Net spin moments per atom for a set of crystals of four elements

The table below lists the net spin moments per atom of 6 crystals of four elements, calculated with vdW-DF-C09 in SIESTA. The crystal structures had been relaxed with r2SCAN before these calculations. The mean atomic mass is taken from the formula of each crystal, not from the calculations. Whether each of these crystals can actually be made is not decided by such calculations, and some exist only on paper.

```
crystal    structure  mean atomic mass (u)  net moment per atom (μB)
Cr2GeO4F2       Pnma                    31                     0.667
Ti2FeNiO6         R3                    31                     0.600
V2GeO4F2        Pnma                    31                     0.444
SrCaRu2O6       Imm2                    43                     0.349
KRu2BiO6        Imm2                    55                     0.304
BaWMoO6         P312                    57                     0.222
```

Among these crystals, Cr2GeO4F2 has the largest net spin moment per atom, at 0.667 μB, and BaWMoO6 the smallest, at 0.222 μB. Where the mean atomic mass is higher, the net spin moment per atom is mostly smaller.